Below are effective electron mass and volume per atom for 8 crystals of space group Pmma. They come from calculations with PBE, carried out in VASP 6.6.1.

```
crystal,electron mass (mₑ),volume per atom (Å³)
ZrSiO4,0.987,23.44
LaZrNO2,0.548,14.64
Li2BiSbO4,0.287,13.72
ZnCdSnO4,0.145,13.43
NbAlO4,3.303,13.39
ZnCdGeO4,0.159,12.24
Sc2TaNbO8,0.961,12.16
LuYAl2O6,0.789,10.25
```

Sorting by effective electron mass does not bring the volumes per atom into any recognisable order. The volume per atom is largest for ZrSiO4, with 23.44 Å³, and smallest for LuYAl2O6, with 10.25 Å³.